We ran LDA calculations in GPAW 26.7.0 for 8 films that contain manganese, and the table shows the resulting net spin moment per atom, density of states near the Fermi level and work function. Before these calculations, the crystal structures had been relaxed with PBEsol.

| crystal | crystal structure | film | net moment per atom (μB) | DOS within 0.2 eV of the Fermi level (states/eV per atom) | work function (eV) |
|---|---|---|---|---|---|
| MnSe(001) | – | 8 Å, Mn at the surface | 2.252 | 0.6 | 4.596 |
| SrMn2P2(11-20) | P-3m1 | 7.5 Å | 0.804 | 0.7 | 3.543 |
| MnTe(11-20) | wurtzite | 8.9 Å | 2.465 | 0.6 | 4.811 |
| MnAlGe(001) | P4/nmm | 11.7 Å | 0.658 | 0.7 | 4.732 |
| LiMnAs(100) | P4/nmm | 9.6 Å | 0.674 | 0.6 | 3.657 |
| MnAu4(110) | I4/m | 9.1 Å | 0.862 | 0.4 | 5.079 |
| MnBe3(111) | Cu3Au type | 11.2 Å | 0.070 | 0.6 | 5.283 |
| MnZn2Se3(001) | – | 8 Å, Zn at the surface | 0.687 | 0.4 | 4.701 |

The largest net spin moment per atom in this set belongs to MnTe(11-20) (2.465 μB). The smallest belongs to MnBe3(111) (0.070 μB). If you compare net spin moment per atom with density of states near the Fermi level row by row, no consistent trend shows up. Similar net spin moment per atom does not guarantee similar density of states near the Fermi level: LiMnAs(100) has 0.674 μB and 0.6 states/eV per atom, while MnZn2Se3(001) has 0.687 μB and 0.4 states/eV per atom.